Computed minimum direct gaps for a set of crystals of space group P4/mmm

This table gives calculated minimum direct gaps for 12 crystals of space group P4/mmm. The method is WC, and the program is FLEUR MaX-R8.1. The geometries are those obtained by relaxing each crystal with PBE. The mean atomic mass in the table follows from the formula alone and needs no calculation.

| crystal | mean atomic mass (u) | minimum direct gap (eV) |
|---|---|---|
| LiZr2AsO6 | 36.03 | 1.036 |
| Cs2CaSnBr6 | 90.40 | 1.271 |
| Rb2NaBiCl6 | 61.56 | 1.548 |
| KLaSn2O6 | 51.14 | 1.597 |
| LiZr2SbO6 | 40.71 | 1.977 |
| CaSn2PbO6 | 58.07 | 2.049 |
| LiZr2BiO6 | 49.44 | 2.316 |
| K2IBr | 71.25 | 3.260 |
| K5ICl4 | 46.42 | 3.836 |
| K2BrCl | 48.39 | 4.104 |
| CaZnF4 | 30.24 | 4.245 |
| CaPbF4 | 53.88 | 4.753 |

Sorting by mean atomic mass leaves the minimum direct gap without a recognisable pattern. The series LiZr2AsO6 1.036 eV, LiZr2SbO6 1.977 eV, LiZr2BiO6 2.316 eV replaces one element by the next one down its group. The minimum direct gap increases at every step.